11 crystals of space group I4/mcm listed. Their maximum zone-centre phonon frequency without LO shift, bulk modulus and volume per atom were calculated with PBEsol, run in VASP.

| crystal | max. phonon at Γ, no LO shift (cm⁻¹) | bulk modulus (GPa) | volume per atom (Å³) |
|---|---|---|---|
| InTe | 183 | 26 | 30.6 |
| Cd2Pd | 217 | 69 | 19.2 |
| InTlSe2 | 227 | 30 | 27.2 |
| In2Rh | 230 | 95 | 19.5 |
| Hf2Ga | 242 | 128 | 19.1 |
| SrSe2 | 259 | 47 | 26.7 |
| Cs3CdCl5 | 273 | 13 | 34.7 |
| Al2Cu | 324 | 109 | 14.5 |
| Al5Ru | 450 | 111 | 16.4 |
| KAuF4 | 587 | 24 | 17.2 |
| KHCl2 | 991 | 16 | 23.1 |

As bulk modulus goes up, volume per atom mostly goes down. A few rows do not fit. Compare In2Rh and KAuF4. In2Rh has the higher bulk modulus, 95 GPa against 24 GPa. But its volume per atom is larger, 19.5 Å³ against 17.2 Å³.

Same for InTe and KHCl2. InTe has the higher bulk modulus, 26 GPa against 16 GPa. Its volume per atom of 30.6 Å³ is still larger than the 23.1 Å³ of KHCl2. Bulk modulus runs from 13 GPa for Cs3CdCl5 up to 128 GPa for Hf2Ga.